## Point defects in crystals that contain sulfur: calculated change in volume per atom, distance to the site's neighbours and maximum gap near the Fermi level

Calculated values of the change in volume per atom, distance to the site's neighbours and maximum gap near the Fermi level are presented for 13 point defects in crystals that contain sulfur. The calculations were carried out with VASP at the PBEsol level.

```
crystal       crystal structure                      defect  change in volume (%)  mean distance to neighbours (Å)  max. gap near the Fermi level (eV)
Al2CS                       R3m  Cl-doped, cell of 28 atoms                 0.287                           2.5217                               0.700
KCSN                       Pbcm                    12.5% Ca                -3.573                           2.4819                               3.391
SrC2S2N2                   C2/c  Ca-doped, cell of 28 atoms                -2.529                           2.4941                               3.556
Cu2ZnSnS4                   I-4  Cr-doped, cell of 32 atoms                -2.426                           2.2243                               0.311
Ag3PS4                   Pmn2_1  Te-doped, cell of 32 atoms                 1.443                           2.4558                               0.737
Na4Ag4Te2SeS               I4mm  Zn-doped, cell of 24 atoms                 2.392                           3.0045                               0.278
Rb2S               antifluorite                       25% I                11.745                           3.6957                               1.372
CaSO4                      Cmcm                       25% Y                 0.807                           2.4550                               5.816
Zn3Se2S                    P3m1  As-doped, cell of 24 atoms                 1.077                           2.3945                               1.262
PtSnS                     P2_13   N-doped, cell of 24 atoms                -2.449                           2.3040                               0.507
AgGaS2                    I-42d                      25% Zn                 0.702                           2.3480                               0.685
Cd3HgSeS3                   R3m  Bi-doped, cell of 32 atoms                 2.432                           2.7392                               0.667
Mg2Hg2SeS3                 Fmm2  Br-doped, cell of 32 atoms                 2.557                           2.8797                               0.870
```

Values of the maximum gap near the Fermi level range from 0.278 eV for Zn-doped Na4Ag4Te2SeS to 5.816 eV for CaSO4 with 25% Y. No clear relationship between the distance to the site's neighbours and the maximum gap near the Fermi level emerges from this table. Ca-doped SrC2S2N2 and CaSO4 with 25% Y have nearly the same distance to the site's neighbours (2.4941 Å and 2.4550 Å) but clearly different values of the maximum gap near the Fermi level (3.556 eV and 5.816 eV).